### Results for point defects in crystals that contain indium, maximum shift of a host atom and defect formation energy

Here are maximum shift of a host atom and defect formation energy for 13 point defects in crystals that contain indium. Every value was calculated with PBEsol, using VASP.

| crystal | crystal structure | defect | max. shift of a host atom (Å) | defect formation energy (eV) |
|---|---|---|---|---|
| Al3GaInP5 | R3m | H interstitial, cell of 31 atoms | 0.35 | 1.56 |
| GaInN2 | P3m1 | N vacancy (next to 3 Ga and 1 In), cell of 35 atoms | 0.35 | 2.64 |
| InAlSb2 | Pmn2_1 | Sb-on-Al antisite, cell of 32 atoms | 0.32 | 1.42 |
| AlIn2Sb3 | P3m1 | Al interstitial, cell of 25 atoms | 0.28 | 1.58 |
| GaInCu2O4 | P-3m1 | O interstitial, cell of 33 atoms | 0.27 | −0.28 |
| Y3InN4 | Cmmm | In vacancy, cell of 31 atoms | 0.18 | 5.14 |
| LaInPt4 | F-43m | In-on-Pt antisite, cell of 24 atoms | 0.16 | 0.82 |
| GaInAsN | P3m1 | Cu interstitial, cell of 37 atoms | 0.15 | 1.51 |
| In3Sb2As | P3m1 | As-on-Sb antisite (site 1 of 2), cell of 24 atoms | 0.13 | −0.20 |
| Y2Sc2InN5 | Cm | In-on-Sc antisite (site 1 of 2), cell of 30 atoms | 0.09 | 4.31 |
| Al2Ga3InN6 | R3 | N vacancy (site 1 of 4), cell of 23 atoms | 0.09 | 4.21 |
| Ga2InSb2As | P3m1 | As-on-In antisite, cell of 24 atoms | 0.05 | 1.05 |
| MgZrInC | P-6m2 | Mg-on-In antisite (next to 6 In and 6 Zr), cell of 32 atoms | 0.03 | 1.00 |

The 4 crystals that contain aluminium have a mean maximum shift of a host atom of 0.26 Å, the others one of 0.16 Å. Comparing maximum shift of a host atom with defect formation energy across the table, I don't see a clear pattern. Defect energies are for the neutral state, taking the pure elements as the source and sink of atoms.